This table gathers calculated values of density, band gap and mean nearest-neighbour distance for 15 crystals of three elements. The calculations used PBEsol and were run in GPAW. The mean atomic mass comes from the formula alone and needs no calculation.

```
crystal                density (g/cm³)  mean atomic mass (u)  band gap (eV)  mean nearest-neighbour distance (Å)
NaAlSi (half-Heusler)            2.127                    26           0.34                                2.705
Li2BrCl (P3m1)                   2.370                    32           5.00                                2.405
Cs5RbCl6 (P-3m1)                 3.331                    80           4.91                                3.410
MgZn2Se3 (I-4m2)                 4.603                    65           1.59                                2.467
ZrHfS4 (Cmmm)                    4.923                    66           0.22                                2.503
Cu2ICl (P3m1)                    5.287                    72           0.43                                2.374
Cd3Se2S (P3m1)                   5.436                    88           0.59                                2.573
Ga2InSb3 (Imm2)                  5.647                   103           0.00                                2.671
MgNiSb (half-Heusler)            6.284                    68           0.00                                2.600
NaIrS2 (P-3m1)                   6.525                    70           1.01                                2.509
TiTaSi4 (P2/c)                   6.699                    57           0.00                                2.525
Pd2NCl (P-4m2)                   7.269                    66           0.00                                2.117
LaRu2P2 (I4/mmm)                 7.832                    81           0.00                                2.498
AgSiPb (P6_3/mmc)                9.087                   114           0.00                                2.890
Ta2Al3Ir (P6_3/mmc)             11.586                   106           0.00                                2.626
```

As a general tendency, the density is lower in crystals whose band gap is larger. For NaIrS2 and ZrHfS4 the pattern is reversed: NaIrS2 leads in band gap (1.01 eV against 0.22 eV), yet its density is higher (6.525 g/cm³ against 4.923 g/cm³). For the 4 crystals that contain chlorine, the band gap averages 2.58 eV. The other crystals average 0.34 eV.

PBEsol usually gives band gaps below the measured ones.